We calculated the defect formation energy and outward shift of the neighbours of 17 point defects in crystals that contain aluminium with PBEsol, running the calculations in GPAW 26.7.0. The table gathers the results.

| crystal | crystal structure | defect | defect formation energy (eV) | mean outward shift of neighbours (Å) |
|---|---|---|---|---|
| Al2In2SbAs3 | R3m | In-on-Sb antisite, cell of 32 atoms | 0.759 | 0.0 |
| AlRh3 | P6_3/mmc | Al-on-Rh antisite, cell of 24 atoms | 0.602 | 0.0 |
| Ti2NbAl12Mo | Pmmm | Mo-on-Al antisite (site 6 of 6), cell of 32 atoms | 1.571 | 0.0 |
| Al2Ru | I4/mmm | Ru-on-Al antisite, −0.5% biaxial strain in the (001) plane, cell of 27 atoms | 0.708 | 0.0 |
| Al2CuS4 | – | Al vacancy (4-fold site), sheet, cell of 27 atoms | 2.815 | -0.2 |
| AlInAsP | Cc | As vacancy, cell of 31 atoms | 3.076 | -0.2 |
| Y2AlSi2 | Immm | Y-on-Al antisite, +1.5% biaxial strain in the (001) plane, cell of 35 atoms | 0.698 | 0.1 |
| AlAs | Pa-3 | As-on-Al antisite, cell of 32 atoms | 1.957 | 0.0 |
| AlIr | CsCl type | Ir vacancy, cell of 31 atoms | -0.576 | -0.1 |
| Al4C3 | R-3m | C-on-Al antisite (4-fold site), −1.5% biaxial strain in the (0001) plane, cell of 28 atoms | 5.226 | 0.0 |
| SrAlGa | P-6m2 | Sr vacancy, cell of 23 atoms | 3.293 | 0.0 |
| Ga3AlAs4 | P3m1 | As vacancy (site 1 of 4), cell of 31 atoms | 3.530 | -0.2 |
| GaAlAs2 | P3m1 | Ga-on-As antisite (site 6 of 8), cell of 48 atoms | 2.283 | 0.0 |
| Al3InO6 | R3 | Al vacancy (site 2 of 3), cell of 39 atoms | 12.024 | 0.2 |
| Al3Cu3Ir2 | P3m1 | Ir vacancy (next to 6 Al and 5 Cu), cell of 31 atoms | 1.684 | 0.0 |
| Al4Cu | I4/mmm | Al-on-Cu antisite, cell of 25 atoms | 0.364 | 0.0 |
| TiAl3 | I4/mmm | Al vacancy (site 2 of 2), cell of 35 atoms | 2.709 | 0.0 |

Knowing the outward shift of the neighbours of a crystal in this table tells you little about its defect formation energy. A mean defect formation energy of 5.286 eV for the 3 crystals that contain indium stands against 1.919 eV for all the others. Scanning the defect formation energy column, you will find the largest value for the Al vacancy in Al3InO6, at 12.024 eV, and the smallest for the Ir vacancy in AlIr, at -0.576 eV.

Each defect is neutral, and its energy is for atoms exchanged with the pure elements.